# Minimum direct gap, volume per atom, maximum zone-centre phonon frequency without LO shift and minimum optical phonon frequency for a set of crystals of space group C2/m

For 8 crystals of space group C2/m, the table gives the minimum direct gap, volume per atom, maximum zone-centre phonon frequency without LO shift and minimum optical phonon frequency as obtained from r2SCAN+D3(BJ) calculations carried out with VASP.

| crystal | minimum direct gap (eV) | volume per atom (Å³) | max. phonon at Γ, no LO shift (cm⁻¹) | min. optical phonon at Γ (cm⁻¹) |
|---|---|---|---|---|
| SiI3 | 3.1 | 42.1 | 500.11 | 20.42 |
| SiBr3 | 4.6 | 33.5 | 553.76 | 21.40 |
| SiCl3 | 5.5 | 28.3 | 620.46 | 28.97 |
| As2Te3 | 0.6 | 29.0 | 204.50 | 38.75 |
| GaTe | 1.3 | 30.4 | 287.44 | 40.90 |
| H4C9N2O | 1.7 | 9.5 | 3178.95 | 56.43 |
| InSe | 1.6 | 26.9 | 222.23 | 62.25 |
| AlSe | 2.5 | 26.2 | 472.37 | 116.18 |

If the crystals are compared in pairs, the one with the higher maximum zone-centre phonon frequency without LO shift mostly has the larger minimum direct gap too. H4C9N2O and SiI3 go against this trend. H4C9N2O has the higher maximum zone-centre phonon frequency without LO shift of the two (3178.95 cm⁻¹ against 500.11 cm⁻¹), yet its minimum direct gap, 1.7 eV, is smaller than that of SiI3, 3.1 eV. The minimum direct gap ranges from 0.6 eV for As2Te3 to 5.5 eV for SiCl3. Only one element differs between the members of the series SiCl3 5.5 eV, SiBr3 4.6 eV, SiI3 3.1 eV, moving down a group, and the minimum direct gap decreases throughout. If we separate the 3 crystals that contain silicon from the others, their mean minimum direct gap is 4.4 eV against 1.5 eV.